For this exercise we calculated the bulk modulus and volume per atom of 11 crystals of two elements with PBEsol, using Quantum ESPRESSO, and collected the results in the table.

```
crystal    structure  bulk modulus (GPa)  volume per atom (Å³)
SrPd2    cubic Laves                97.7                19.604
NaP3            R-3m                13.3                30.420
VCr3           Fm-3m               261.6                11.496
SrHg       CsCl type                33.3                30.122
TiOs       CsCl type               267.4                14.343
Al3Co     Cu3Au type               136.7                13.299
KSb2     cubic Laves                37.4                31.188
ScS        rock salt               111.4                17.006
CaAg       CsCl type                43.4                24.067
AlN         P4_2/mnm               189.9                10.913
Al2Cd      CdI2 type                72.3                18.122
```

No crystal in the table exceeds KSb2 in volume per atom (31.188 Å³), and none falls below AlN (10.913 Å³). Compare the bulk modulus with the volume per atom: where the first is higher, the second is usually smaller. Compare TiOs with AlN. Although TiOs has the higher bulk modulus of the two (267.4 GPa against 189.9 GPa), its volume per atom of 14.343 Å³ is larger than the 10.913 Å³ of AlN. If we take only the 3 crystals that contain aluminium, we find a mean volume per atom of 14.111 Å³, compared with 22.281 Å³ for all others.